**Status of the density, minimum optical phonon frequency and maximum zone-centre phonon frequency without LO shift calculations for crystals of space group Pnma that contain oxygen**

In this round I calculated density, minimum optical phonon frequency and maximum zone-centre phonon frequency without LO shift for 10 crystals of space group Pnma that contain oxygen using SevenNet with SevenNet-0, and I list the values here.

<table>
<tr><th>crystal</th><th>density (g/cm³)</th><th>min. optical phonon at Γ (cm⁻¹)</th><th>max. phonon at Γ, no LO shift (cm⁻¹)</th></tr>
<tr><td>LiScO2</td><td>2.9</td><td>101.1</td><td>653</td></tr>
<tr><td>LiHgPO4</td><td>5.7</td><td>-117.1</td><td>1020</td></tr>
<tr><td>MgGeO3</td><td>5.0</td><td>-63.0</td><td>722</td></tr>
<tr><td>Ga2SiO5</td><td>4.4</td><td>80.7</td><td>1087</td></tr>
<tr><td>LaBO3</td><td>5.2</td><td>80.6</td><td>1319</td></tr>
<tr><td>ZnSiO3</td><td>5.5</td><td>113.3</td><td>837</td></tr>
<tr><td>NaFeAsO4</td><td>4.0</td><td>42.4</td><td>787</td></tr>
<tr><td>SnSO5</td><td>3.5</td><td>-146.2</td><td>1167</td></tr>
<tr><td>LiZnPO4</td><td>3.8</td><td>43.1</td><td>1075</td></tr>
<tr><td>In2SiO5</td><td>5.0</td><td>37.6</td><td>1034</td></tr>
</table>

I looked for a trend between maximum zone-centre phonon frequency without LO shift and minimum optical phonon frequency but found none that is clear in these data. For the 3 entries that contain silicon, I get a mean minimum optical phonon frequency of 77.2 cm⁻¹. The other crystals give a mean of -8.4 cm⁻¹. A note on the phonon table: I give imaginary frequencies as negative values. Wherever one appears, the structure is not stable in the form shown.